## Computed band gaps, crystals of four elements

For 11 crystals of four elements, the table shows band gaps. These are results of HSE06@PBE calculations run in GPAW. The structures used here were relaxed in advance at the PBE level. Mean atomic mass is taken from the formula rather than calculated.

| crystal | structure | mean atomic mass (u) | band gap (eV) |
|---|---|---|---|
| Sr4H4BrCl3 | I4mm | 45 | 5.2 |
| Rb2Sr2I3Cl3 | Pmmm | 83 | 4.5 |
| Si2SnCO8 | P3 | 26 | 4.5 |
| WMoPb4O10 | Cm | 79 | 4.2 |
| Ca3ZrSn2O9 | Cmmm | 40 | 4.1 |
| SrSn2PbO6 | Fm-3m | 63 | 2.8 |
| Al2Ga2AsP3 | Fmm2 | 45 | 2.2 |
| Cs4SnPbSe6 | Cm | 111 | 1.9 |
| Cs2TlSbBr6 | Fm-3m | 107 | 1.7 |
| Cd8TeSe3S4 | P3m1 | 87 | 1.2 |
| CdPbSeS | R3m | 108 | 1.2 |

Crystals with a higher mean atomic mass mostly have a smaller band gap. Rb2Sr2I3Cl3 goes against this. Its mean atomic mass is higher than that of Al2Ga2AsP3 (83 u against 45 u), yet its band gap is larger (4.5 eV against 2.2 eV). Mean band gap: 1.4 eV for the 3 crystals that contain selenium, 3.6 eV for the rest.